# Computed values of mean nearest-neighbour distance and surface energy for films that contain silicon

Listed below are 10 films that contain silicon with their mean nearest-neighbour distance and surface energy. The values were calculated in VASP at the PBEsol level.

| crystal | crystal structure | film | mean nearest-neighbour distance (Å) | surface energy (J/m²) |
|---|---|---|---|---|
| CaSi2(10-11) | R-3m | 6.5 Å | 2.56 | 1.0 |
| ZrSi2(110) | Cmcm | 14.3 Å | 2.53 | 2.0 |
| ZrTiPt2Si2(100) | Pmn2_1 | 5.8 Å | 2.48 | 2.5 |
| Re2SiGe(100) | P2_1 | 4.8 Å | 2.45 | 1.8 |
| Pt2SiGe(010) | P2_1/m | 5.5 Å | 2.40 | 1.5 |
| TiMnSi2(100) | Pmn2_1 | 5.6 Å | 2.38 | 2.1 |
| CoReSi2(001) | P2_1 | 4.7 Å | 2.35 | 2.8 |
| CoNiSi(001) | Pnma | 10.5 Å | 2.27 | 2.5 |
| VCoNiSi3(11-20) | R3m | 3.8 Å | 2.25 | 2.2 |
| Zr3Hf3SiC2N3(010) | Cm | 10.0 Å | 2.18 | 3.2 |

Of the crystals in the table, Zr3Hf3SiC2N3(010) had the highest surface energy, at 3.2 J/m², and CaSi2(10-11) the lowest, at 1.0 J/m². In most cases, a higher surface energy went with a smaller mean nearest-neighbour distance.

One counterexample was ZrTiPt2Si2(100), whose surface energy of 2.5 J/m² was higher than that of TiMnSi2(100), at 2.1 J/m². Its mean nearest-neighbour distance, 2.48 Å, was nevertheless larger than the 2.38 Å found for TiMnSi2(100). Of the crystals in the table, 3 contain zirconium. Their surface energy averaged 2.6 J/m², whereas the others averaged 2.0 J/m².